### Drude plasma energy and mean nearest-neighbour distance calculated for crystals that contain hafnium

For 7 crystals that contain hafnium, the Drude plasma energy and mean nearest-neighbour distance were calculated with PBEsol using VASP, and the results are collected in the table. The mean atomic mass in the table was not a result of the calculations but followed from the formula of each crystal.

```
crystal   structure  Drude plasma energy (eV)  mean nearest-neighbour distance (Å)  mean atomic mass (u)
HfNbGe2      P4/mmm                     4.335                               2.6383                 104.2
Hf2S       P6_3/mmc                     3.197                               2.5934                 129.7
HfC       rock salt                     3.529                               2.3025                  95.3
Hf3CN2       I4/mmm                     6.852                               2.2509                  95.9
Hf2TiN3       P-3m1                     7.347                               2.1910                  74.5
HfWC           P3m1                     1.586                               2.1720                 124.8
Hf2CrCN2     I4/mmm                     5.446                               2.1587                  74.8
```

In this set, the Drude plasma energy was highest for Hf2TiN3, with 7.347 eV, and lowest for HfWC, with 1.586 eV. On the whole, the mean atomic mass was lower where the Drude plasma energy was higher, although the tendency was not strict. Against this tendency, HfNbGe2 had a higher Drude plasma energy than HfC (4.335 eV against 3.529 eV) but a mean atomic mass that was higher (104.2 u against 95.3 u).